We calculated the maximum atomic spin moment and volume per atom of 8 crystals that contain cadmium with PBEsol as implemented in VASP 6.6.1, and the values are collected in the table.

```
crystal     structure  max. spin moment of an atom (μB)  volume per atom (Å³)
CdCu2O3        P6_3mc                             0.311                12.643
ZnCdCuO3         P3m1                             0.385                12.924
Zn4CdCoAu2       R-3m                             0.835                14.775
CdFe4P4S       I4/mmm                             0.885                17.132
Pr2TiCdO6       Fm-3m                             1.953                12.992
Mn2CdCuSb2        R3m                             3.838                20.616
MnCdTe2         I-42d                             4.231                32.168
Mn2CdSe2S        Imm2                             4.295                24.607
```

On the whole, the maximum atomic spin moment and the volume per atom rose together: crystals whose maximum atomic spin moment was larger mostly also had a larger volume per atom. Compared with Zn4CdCoAu2, Pr2TiCdO6 had a larger maximum atomic spin moment (1.953 μB against 0.835 μB) but a smaller volume per atom (12.992 Å³ against 14.775 Å³), contrary to the trend. Grouping the crystals showed that the 3 that contain manganese had an average volume per atom of 25.797 Å³, while the remaining ones had an average of 14.093 Å³.